What follows is a table of 8 films that contain selenium. The electron affinity, band gap and ionisation energy given for each were calculated in VASP with HSEsol. The geometry of each crystal comes from an earlier relaxation with r2SCAN, which is a different method from the one used here.

```
crystal            crystal structure   film  electron affinity (eV)  band gap (eV)  ionisation energy (eV)
MgZn3CdSe5(100)                 Imm2  8.2 Å                    3.70          2.696                     6.4
InAgSe2(110)                   I-42d  8.6 Å                    4.41          1.929                     6.3
MgZnSe2(10-10)                  R-3m  5.5 Å                    3.82          1.859                     5.7
NaCrSe2(11-20)                  R-3m  7.3 Å                    4.16          0.953                     5.1
InCuSe2(110)                   I-42d  4.1 Å                    3.79          2.230                     6.0
Cd2Hg3Te3Se2(010)                 Cm  9.2 Å                    4.24          1.528                     5.8
ZnHgTeSe(11-20)                  R3m  4.3 Å                    3.62          2.378                     6.0
Cd5TeSe2S2(100)                I-4m2  4.3 Å                    3.58          2.356                     5.9
```

The largest electron affinity in the table belongs to InAgSe2(110) (4.41 eV), the smallest to Cd5TeSe2S2(100) (3.58 eV). As a broad tendency, the crystals with the larger band gap are those with the smaller electron affinity, but the tendency admits exceptions.

MgZn3CdSe5(100) is an exception: its band gap is larger than that of Cd5TeSe2S2(100) (2.696 eV against 2.356 eV), yet its electron affinity is larger, 3.70 eV against 3.58 eV. If we separate the 3 crystals that contain zinc from the rest, the mean electron affinity is 3.71 eV in the first group and 4.04 eV in the second.